# Calculated band gap, electron affinity and ionisation energy of sheets that contain bismuth

For 11 sheets that contain bismuth, the band gap, electron affinity and ionisation energy were calculated with HSE06@PBE in GPAW 26.7.0. The values are given below. Relaxation of the structures had been done with r2SCAN+D3(BJ) in advance.

\begin{tabular}{lrrrr}
\hline
crystal & form & band gap (eV) & electron affinity (eV) & ionisation energy (eV) \\
\hline
Bi2TeSe2 & turned 180°, Se over Te & 1.34 & 4.6 & 5.91 \\
BiBrO & 3 layers & 3.10 & 4.6 & 7.75 \\
Bi2S3 & parallel, S over Bi & 1.48 & 5.1 & 6.57 \\
BiSbI6 & 2 layers & 2.77 & 3.8 & 6.53 \\
Bi2Te2S & turned 180°, Te over S & 1.07 & 4.4 & 5.43 \\
BiSbS2I2 & 2 layers & 2.33 & 3.8 & 6.11 \\
Bi3SbTe6 & 2 layers & 0.92 & 4.3 & 5.20 \\
LuBiS2O & 2 layers & 0.92 & 4.1 & 4.99 \\
BiSb3Se6 & single layer & 1.08 & 4.7 & 5.78 \\
BiI3 & 2 layers & 3.18 & 3.7 & 6.90 \\
Bi2Sb2Te5Se & 2 layers & 0.77 & 4.4 & 5.13 \\
\hline
\end{tabular}

The band gap ranges from 0.77 eV for Bi2Sb2Te5Se to 3.18 eV for BiI3. A higher ionisation energy tends to go with a larger band gap, though not in every case. An exception is BiBrO: its ionisation energy is higher than that of BiI3 (7.75 eV against 6.90 eV), yet its band gap is smaller (3.10 eV against 3.18 eV). Similar ionisation energy, different band gap: Bi2S3 has 6.57 eV and 1.48 eV, BiSbI6 has 6.53 eV and 2.77 eV. Split by whether they contain iodine, the crystals give mean band gaps of 2.76 eV (3 crystals) and 1.33 eV (the rest).